**Density of states near the Fermi level, maximum atomic spin moment and work function of films with (110) faces that contain nickel**

Each of the 12 films with (110) faces that contain nickel in the table was calculated with PBE in GPAW, and the table gives the resulting density of states near the Fermi level, maximum atomic spin moment and work function.

```
crystal         crystal structure                    film  DOS within 0.2 eV of the Fermi level (states/eV per atom)  max. spin moment of an atom (μB)  work function (eV)
MnNiAs(110)          half-Heusler                   8.0 Å                                                       0.41                             3.748               4.320
MnNi2Sn(110)              Heusler                   8.6 Å                                                       0.65                             3.747               4.399
MnFeNi2(110)                 Pmmm                   8.3 Å                                                       0.70                             3.630               4.647
ZnFeNiSn(110)                P4mm                   4.3 Å                                                       0.80                             2.492               4.377
FeNi(110)                       –  8 Å, Ni at the surface                                                       0.97                             2.573               4.724
Co3NiB2(110)                 Fmm2                   5.4 Å                                                       1.07                             1.659               4.666
FeCoNi2(110)                 Pmm2                   6.1 Å                                                       1.08                             2.846               4.947
CoNiSi(110)          half-Heusler                   5.7 Å                                                       1.22                             1.598               4.712
NiAu2Pd(110)               P4/mmm                   6.2 Å                                                       1.28                             0.709               5.158
Fe2Ni5Ru3(110)                  –  9 Å, Fe at the surface                                                       1.30                             2.957               4.514
NiCu(110)               CsCl type                  10.0 Å                                                       1.39                             0.379               4.926
NiPt(110)                  P4/mmm                   9.6 Å                                                       1.54                             0.854               5.269
```

On the whole, density of states near the Fermi level and maximum atomic spin moment move in opposite directions here: where the density of states near the Fermi level is higher, the maximum atomic spin moment is mostly smaller. The comparison of Fe2Ni5Ru3(110) with Co3NiB2(110) runs against the tendency: the density of states near the Fermi level of Fe2Ni5Ru3(110) is higher (1.30 states/eV per atom against 1.07 states/eV per atom), whereas its maximum atomic spin moment is larger (2.957 μB against 1.659 μB). Likewise, FeCoNi2(110) has the higher density of states near the Fermi level when set against ZnFeNiSn(110), at 1.08 states/eV per atom versus 0.80 states/eV per atom, while its maximum atomic spin moment, at 2.846 μB, is larger than the 2.492 μB of ZnFeNiSn(110). For NiAu2Pd(110) and Fe2Ni5Ru3(110), the density of states near the Fermi level is nearly equal (1.28 states/eV per atom against 1.30 states/eV per atom), whereas the maximum atomic spin moment differs markedly (0.709 μB against 2.957 μB).